This file covers 15 crystals that contain selenium. Their mean nearest-neighbour distance, density and minimum direct gap are results of calculations with PBE in the unnamed code, not measured values. The data set includes crystals that exist only on paper. Whether each of them can be made is not something these calculations reveal.

| crystal | mean nearest-neighbour distance (Å) | density (g/cm³) | minimum direct gap (eV) |
|---|---|---|---|
| Pb6Te2SeS3 (C2/m) | 3.053 | 7.67 | 0.58 |
| Zn3Cd2Te3Se2 (Cm) | 2.589 | 5.41 | 0.61 |
| LuTlTeSe (R3m) | 3.040 | 7.76 | 1.70 |
| Zn3SeS2 (P3m1) | 2.381 | 4.41 | 1.35 |
| LiIn2CuSe4 (I-4) | 2.511 | 4.89 | 0.40 |
| CdPb2Te2Se (P-3m1) | 3.092 | 7.62 | 0.71 |
| LiInSe2 (I-42d) | 2.586 | 4.29 | 1.57 |
| ZnCd3Se2S2 (Cm) | 2.507 | 4.95 | 0.75 |
| Cd5TeSe4 (I-4m2) | 2.707 | 5.39 | 0.37 |
| Mg2Zn2SeS3 (P3m1) | 2.418 | 3.27 | 1.78 |
| Al2Se3 (P6_1) | 2.409 | 3.78 | 2.38 |
| ZrHf2SnSe8 (I-42m) | 2.649 | 6.76 | 0.74 |
| Rb5CuSe3 (P-62m) | 3.003 | 3.24 | 0.43 |
| HgSnPb4Se6 (P-3m1) | 3.039 | 7.83 | 0.32 |
| CdPbSe2 (P3m1) | 2.756 | 5.71 | 1.49 |

In general, a larger mean nearest-neighbour distance is accompanied by a higher density, with some exceptions. One case that departs from this is Rb5CuSe3, whose mean nearest-neighbour distance of 3.003 Å exceeds the 2.507 Å of ZnCd3Se2S2, while its density of 3.24 g/cm³ is lower than the 4.95 g/cm³ of ZnCd3Se2S2.